**Calculated density of states near the Fermi level and mean nearest-neighbour distance of crystals of space group P-6m2 that contain ruthenium**

Calculations with PBE in SIESTA 5.4.2 provide the density of states near the Fermi level and mean nearest-neighbour distance of 10 crystals of space group P-6m2 that contain ruthenium, which are set out in the table below. Unlike the other columns, the mean atomic mass is not calculated but simply follows from the formula of each crystal.

```
crystal    DOS within 0.2 eV of the Fermi level (states/eV per atom)  mean nearest-neighbour distance (Å)  mean atomic mass (u)
RhRu3                                                            0.9                                 2.65                   102
PtRu3                                                            0.9                                 2.65                   125
Al3Cu3Ru2                                                        0.5                                 2.47                    59
Ru3Mo                                                            1.0                                 2.68                   100
NiRu5                                                            1.0                                 2.62                    94
CuRu3                                                            0.8                                 2.63                    92
VRuN2                                                            0.8                                 2.08                    45
Ni2CuRu                                                          1.1                                 2.54                    71
TaRuN2                                                           0.9                                 2.19                    78
IrRu3                                                            0.8                                 2.66                   124
```

Within this set, Ru3Mo has the largest mean nearest-neighbour distance, at 2.68 Å, whereas VRuN2 has the smallest mean nearest-neighbour distance, at 2.08 Å. As a rough tendency, rather than a strict rule, the mean atomic mass is higher for those crystals whose mean nearest-neighbour distance is larger. The comparison between Ru3Mo and PtRu3 does not fit this picture. The mean nearest-neighbour distance of Ru3Mo is 2.68 Å, larger than the 2.65 Å of PtRu3, but the mean atomic mass of Ru3Mo is lower, at 100 u compared with 125 u. Although the mean nearest-neighbour distance of PtRu3 (2.65 Å) is almost identical to that of CuRu3 (2.63 Å), the two differ markedly in mean atomic mass, with 125 u against 92 u.